For 13 crystals of space group P6_3/mcm, the density and mean nearest-neighbour distance were calculated with MACE-MPA-0 in MACE. The results follow. The column of mean atomic mass derives from composition alone.

| crystal | mean atomic mass (u) | density (g/cm³) | mean nearest-neighbour distance (Å) |
|---|---|---|---|
| Ti5Si3 | 40.4 | 4.335 | 2.566 |
| Sc5Ge3 | 55.3 | 4.522 | 2.773 |
| Zr3Ti2Si3 | 56.7 | 5.373 | 2.712 |
| Zr3Mo2Si3 | 68.7 | 6.705 | 2.681 |
| Ti3W2Si3 | 74.4 | 8.088 | 2.537 |
| Hf3Cr2Al3 | 90.1 | 8.845 | 2.662 |
| Zr3W2Si3 | 90.7 | 8.901 | 2.680 |
| Zr5SiSb3 | 94.4 | 7.434 | 2.839 |
| Ta5P6 | 99.1 | 10.154 | 2.468 |
| Sc5Pb3 | 105.8 | 7.093 | 2.974 |
| Hf3W2Si3 | 123.4 | 12.489 | 2.633 |
| Zr5CdPb3 | 132.2 | 9.495 | 2.985 |
| La5Pb3 | 164.5 | 7.833 | 3.331 |

Where the mean atomic mass is higher, the density is mostly higher too. Compare Sc5Pb3 and Hf3Cr2Al3. The mean atomic mass is higher for Sc5Pb3 (105.8 u) than for Hf3Cr2Al3 (90.1 u), while the density is lower for Sc5Pb3 (7.093 g/cm³) than for Hf3Cr2Al3 (8.845 g/cm³).

Density is the mean atomic mass over the volume per atom. The atoms of Sc5Pb3 are heavier, but its volume per atom, 24.77 Å³, exceeds that of Hf3Cr2Al3, 16.91 Å³, by enough to make Sc5Pb3 the less dense crystal. The 3 crystals that contain tungsten have a mean density of 9.826 g/cm³, against 7.179 g/cm³ for the others.